Computed ionisation energy and minimum direct gap of films with (11-20) faces

For 8 films with (11-20) faces, the table gives the ionisation energy and minimum direct gap as calculated with HSEsol. The calculations were run in the unnamed code. These values were computed on structures that had already been relaxed with PBEsol.

```
crystal            crystal structure    film  ionisation energy (eV)  minimum direct gap (eV)
InAgO2(11-20)                   R-3m   4.9 Å                    5.81                     1.79
Mg2Zn2CdS5(11-20)                R3m   7.9 Å                    6.81                     3.53
Zn3Hg2S5(11-20)                  R3m   3.9 Å                    6.48                     2.96
In2TlP3(11-20)                  P3m1   6.3 Å                    5.52                     1.55
MgZn3O4(11-20)                   R3m   6.4 Å                    6.83                     3.28
Al2TeC(11-20)                    R3m  12.7 Å                    4.92                     1.15
GaAlN2(11-20)                    R3m   7.8 Å                    6.43                     3.15
YAlO3(11-20)                    R-3c  10.5 Å                    7.64                     5.66
```

- Of all the crystals here, YAlO3(11-20) has the largest minimum direct gap (5.66 eV), while Al2TeC(11-20) has the smallest (1.15 eV).
- On the whole, the minimum direct gap tends to be larger where the ionisation energy is higher.
- Zn3Hg2S5(11-20) and GaAlN2(11-20) go against this. The ionisation energy of Zn3Hg2S5(11-20) is higher (6.48 eV against 6.43 eV), but its minimum direct gap is smaller than that of GaAlN2(11-20) (2.96 eV against 3.15 eV).